The 12 films with (010) faces in the table are listed with their surface energy and mean nearest-neighbour distance. These were obtained from calculations with PET-OMAD-S in UPET 0.3.1.

```
crystal        crystal structure    film  surface energy (J/m²)  mean nearest-neighbour distance (Å)
TiGeO4(010)                 Cmmm   9.8 Å                  1.166                                 1.88
Si4GeC3(010)                  Cm   8.1 Å                  1.251                                 1.92
Ta2O5(010)                  Cmmm   6.6 Å                  0.781                                 1.93
V2C(010)                    Pbcn  11.4 Å                  3.466                                 1.97
Ta2WCN2(010)                Amm2   4.6 Å                  3.225                                 1.97
GaCuTeSe(010)                 Cc   4.1 Å                  0.326                                 2.39
Cu2Pt(010)                P2_1/m   4.1 Å                  2.123                                 2.50
Cu2AuSn(010)                Cmcm   9.6 Å                  0.802                                 2.62
Ti2TaMo3(010)               Cmmm   9.2 Å                  2.356                                 2.66
WMo(010)                    Pmm2   6.7 Å                  3.317                                 2.66
NbMo(010)                   Cmmm  13.6 Å                  2.562                                 2.71
Pb2TeSe(010)                C2/m   4.4 Å                  0.245                                 2.88
```

In the table, V2C(010) has the highest surface energy, at 3.466 J/m², and Pb2TeSe(010) has the lowest surface energy, at 0.245 J/m². For these crystals, the surface energy gives no clear indication of the mean nearest-neighbour distance. Mean surface energy: 2.745 J/m² for the 3 crystals that contain molybdenum, 1.487 J/m² for the rest.